Table of lattice parameter a, Drude plasma energy and minimum optical phonon frequency for crystals with the half-Heusler structure

Here are 10 crystals with the half-Heusler structure. For each I give the lattice parameter a, Drude plasma energy and minimum optical phonon frequency as I calculated them at the PBEsol level with VASP.

| crystal | a (Å) | Drude plasma energy (eV) | min. optical phonon at Γ (cm⁻¹) |
|---|---|---|---|
| CoNiSi | 5.29 | 4.3 | 242 |
| AlCoNi | 5.42 | 5.4 | 226 |
| VRuSi | 5.66 | 4.3 | 211 |
| AlCoPt | 5.75 | 5.1 | 198 |
| RuMoSi | 5.75 | 1.8 | 231 |
| MnNiSb | 5.82 | 5.2 | 185 |
| ZnNiSb | 5.86 | 6.7 | 146 |
| TiNiSb | 5.87 | 3.6 | 214 |
| MgInGe | 6.59 | 7.0 | 126 |
| InAuBi | 6.78 | 7.0 | 86 |

As far as I can see, minimum optical phonon frequency tends to drop as Drude plasma energy rises in this set. An exception I noticed is AlCoNi: its Drude plasma energy of 5.4 eV is above the 4.3 eV of VRuSi, but its minimum optical phonon frequency, 226 cm⁻¹, is higher than the 211 cm⁻¹ I get for VRuSi. If I take only the 3 crystals that contain silicon, the Drude plasma energy averages 3.5 eV. The others average 5.7 eV.